# Table of formation energy, transverse speed of sound and Young's modulus for crystals that contain caesium

This table lists formation energy, transverse speed of sound and Young's modulus for 6 crystals that contain caesium. All values were calculated with PBEsol in ABINIT 10.8.3.

| crystal | formation energy (eV/atom) | transverse speed of sound (km/s) | Young's modulus (GPa) |
|---|---|---|---|
| Cs2BrCl (R-3m) | -1.971 | 1.3 | 16 |
| Cs4SnS4 (P-43m) | -1.028 | 1.3 | 18 |
| CsPbF3 (cubic perovskite) | -2.525 | 1.7 | 46 |
| CsSnF3 (cubic perovskite) | -2.453 | 1.9 | 47 |
| CsSrF3 (cubic perovskite) | -3.424 | 2.3 | 57 |
| CsCdF3 (cubic perovskite) | -2.495 | 2.2 | 70 |

The formation energy ranges from -3.424 eV/atom for CsSrF3 to -1.028 eV/atom for Cs4SnS4. Crystals with a higher transverse speed of sound mostly have a lower formation energy. CsSnF3 and CsPbF3 are one exception to this. The transverse speed of sound of CsSnF3 is higher (1.9 km/s against 1.7 km/s). Its formation energy is higher (-2.453 eV/atom against -2.525 eV/atom).